Here are 11 crystals that contain sodium, and for each one we've got the effective hole mass, mean nearest-neighbour distance, minimum direct gap and formation energy, computed with r2SCAN using VASP.

| crystal | structure | hole mass (mₑ) | mean nearest-neighbour distance (Å) | minimum direct gap (eV) | formation energy (eV/atom) |
|---|---|---|---|---|---|
| Na4Br3Cl | Pm-3m | 1.1 | 2.930 | 5.2 | -1.95 |
| Na3BrCl2 | P-6m2 | 1.1 | 2.836 | 4.7 | -1.98 |
| Na2InH4IO4 | P4/nmm | 1.3 | 1.444 | 3.7 | -1.40 |
| NaZr2BiO6 | R3 | 3.5 | 2.118 | 3.7 | -2.87 |
| Na3SiH7 | P4/mbm | 2.8 | 1.881 | 3.0 | -0.17 |
| NaAgBr2 | P3m1 | 1.2 | 2.920 | 2.3 | -1.22 |
| NaCuO | I4/mmm | 3.5 | 2.001 | 1.7 | -1.13 |
| NaLiTa2Se6 | Amm2 | 0.8 | 2.468 | 1.5 | -0.85 |
| NaLi2LaSb2 | P-3m1 | 0.3 | 2.934 | 1.2 | -1.02 |
| Na2O | Pn-3m | 1.1 | 2.160 | 1.0 | -1.09 |
| Na3VSe4 | I-43m | 0.6 | 2.557 | 0.9 | -1.09 |

Formation energy and minimum direct gap mostly pull in opposite directions in this table. It doesn't hold for Na3SiH7 compared with Na2O. Its formation energy is higher (-0.17 eV/atom against -1.09 eV/atom), yet its minimum direct gap, at 3.0 eV, is larger than that of Na2O, at 1.0 eV. NaLiTa2Se6 and Na3VSe4 don't follow it either: NaLiTa2Se6 has the higher formation energy, -0.85 eV/atom to -1.09 eV/atom for Na3VSe4, but a minimum direct gap of 1.5 eV, which is larger than the 0.9 eV of Na3VSe4. The range of formation energy runs from -2.87 eV/atom for NaZr2BiO6 up to -0.17 eV/atom for Na3SiH7.